Table 1 lists the net spin moment per atom and formation energy of 15 crystals that contain manganese, calculated at the PBE level with SIESTA 5.4.2.

| crystal | structure | net moment per atom (μB) | formation energy (eV/atom) |
|---|---|---|---|
| MnMoB2 | I4_1md | 0.478 | −0.51 |
| Na2MnZnP2 | P-4m2 | 0.000 | −0.46 |
| MnAl2Ni | P4/mmm | 0.553 | −0.47 |
| Mn2AlB2 | Cmmm | 0.167 | −0.49 |
| Mn2BiPO6 | R3m | 0.800 | −1.55 |
| MnNi4Ag3 | I4/mmm | 0.681 | 0.24 |
| MnSnN2 | C2/m | 0.000 | 0.07 |
| Mn4Te2SeS | R3m | 2.483 | −0.22 |
| MnFeNi2 | P4/mmm | 1.905 | −0.04 |
| MnPtO4 | Cmmm | 0.520 | −1.17 |
| RbYMn2O6 | P-6m2 | 0.590 | −2.00 |
| MnCoNi3Pt3 | Pmm2 | 1.120 | −0.17 |
| MnFe2Pd7Pt2 | Pmm2 | 1.099 | −0.20 |
| MnNi4Cu3 | I4/mmm | 0.605 | 0.01 |
| MnCo2WP2 | Pmn2_1 | 0.594 | −0.51 |

No clear relation between net spin moment per atom and formation energy is apparent in this table. For RbYMn2O6 and MnCo2WP2, the net spin moment per atom is nearly identical (0.590 μB, 0.594 μB), while the formation energy differs clearly (−2.00 eV/atom, −0.51 eV/atom).

Calculations of this kind do not show whether all of these crystals can be made, and some of them exist only on paper.